This table covers 11 crystals of the Cu3Au type. For each of them it gives the degree of spin polarisation near the Fermi level, elastic constant C44 and net spin moment per atom. The values come from PBEsol calculations run in VASP.

<table>
<tr><th>crystal</th><th>degree of spin polarisation (%)</th><th>C44 (GPa)</th><th>net moment per atom (μB)</th></tr>
<tr><td>Co3Mo</td><td>4.09</td><td>190.58</td><td>0.127</td></tr>
<tr><td>Mn3Si</td><td>63.86</td><td>158.17</td><td>1.201</td></tr>
<tr><td>CoNi3</td><td>79.73</td><td>152.96</td><td>0.903</td></tr>
<tr><td>AgRu3</td><td>17.36</td><td>143.96</td><td>0.391</td></tr>
<tr><td>Fe3Si</td><td>50.29</td><td>124.91</td><td>1.508</td></tr>
<tr><td>Fe3Ge</td><td>64.73</td><td>117.18</td><td>1.566</td></tr>
<tr><td>Co3Ge</td><td>56.44</td><td>109.13</td><td>0.699</td></tr>
<tr><td>CoCu3</td><td>69.63</td><td>97.80</td><td>0.297</td></tr>
<tr><td>MnAg3</td><td>50.34</td><td>52.17</td><td>1.062</td></tr>
<tr><td>VAu3</td><td>41.66</td><td>42.50</td><td>0.848</td></tr>
<tr><td>MnAu3</td><td>46.39</td><td>35.12</td><td>1.082</td></tr>
</table>

A crystal's net spin moment per atom gives no clear hint of its elastic constant C44 in this set. No crystal in the table exceeds the elastic constant C44 of Co3Mo, which is 190.58 GPa. None falls below that of MnAu3, which is 35.12 GPa.